The mean nearest-neighbour distance, density and minimum optical phonon frequency below are computed values. We got them with rev-vdW-DF2 in VASP, for 10 crystals that contain boron.

\begin{tabular}{lrrrr}
\hline
crystal & structure & mean nearest-neighbour distance (Å) & density (g/cm³) & min. optical phonon at Γ (cm⁻¹) \\
\hline
B2S3 & R-3c & 1.824 & 2.225 & 46.5 \\
GaBS2 & P-6m2 & 2.081 & 3.479 & 25.9 \\
BP & Fmm2 & 1.852 & 2.118 & 258.4 \\
Al2B2SbN3 & Pmm2 & 1.660 & 3.768 & -450.4 \\
InB2N3 & R-3c & 1.568 & 4.456 & -30.6 \\
GaBN2 & Pmma & 1.548 & 3.794 & -44.6 \\
BSb & P3m1 & 2.262 & 6.025 & 12.8 \\
B2CS & P3m1 & 1.707 & 2.789 & 212.6 \\
B2O3 & R-3c & 1.375 & 2.318 & 43.4 \\
VBO4 & Cmmm & 1.733 & 4.169 & -458.0 \\
\hline
\end{tabular}

For the minimum optical phonon frequency, the two ends are BP at 258.4 cm⁻¹ and VBO4 at −458.0 cm⁻¹. Now compare the density with the minimum optical phonon frequency. A higher density mostly comes with a lower minimum optical phonon frequency. The trend isn't perfect. Compare BSb with Al2B2SbN3. Density: 6.025 g/cm³ and 3.768 g/cm³. Minimum optical phonon frequency: 12.8 cm⁻¹ and −450.4 cm⁻¹. So BSb has the higher density, but its minimum optical phonon frequency is higher.

A quick word on the phonon table. We write imaginary frequencies as negative numbers. If you see one, the structure is not stable as it stands.